# Substitution energy and distance to the site's neighbours of nickel-doped crystals that contain gold

So what's in the table: 9 nickel-doped crystals that contain gold, with substitution energy and distance to the site's neighbours for each, worked out using PBEsol in VASP.

| crystal | crystal structure | defect | substitution energy (eV) | mean distance to neighbours (Å) |
|---|---|---|---|---|
| AgAuSb | P4/nmm | Ni-doped, cell of 24 atoms | 0.118 | 2.73 |
| Au3Pt | Cu3Au type | Ni-doped, cell of 32 atoms | 0.214 | 2.81 |
| Nb3Au | Pm-3n | Ni-doped, cell of 32 atoms | 0.317 | 2.82 |
| Au | hcp | Ni-doped, cell of 36 atoms | 0.327 | 2.83 |
| MgAuPd6 | P4/mmm | Ni-doped, cell of 32 atoms | 0.421 | 2.74 |
| CuAu3 | Cu3Au type | Ni-doped, cell of 32 atoms | 0.425 | 2.80 |
| AuPd | R-3m | Ni-doped, +1% biaxial strain in the (0001) plane, cell of 32 atoms | 0.533 | 2.79 |
| Na3AuS2 | R-3c | Ni-doped, cell of 24 atoms | 1.069 | 2.09 |
| Zr3Au | Pm-3n | Ni-doped, cell of 32 atoms | 1.358 | 3.00 |

Between substitution energy and distance to the site's neighbours there's no clear relation in this table. These are neutral defects, and any atom added or removed is exchanged with its pure element.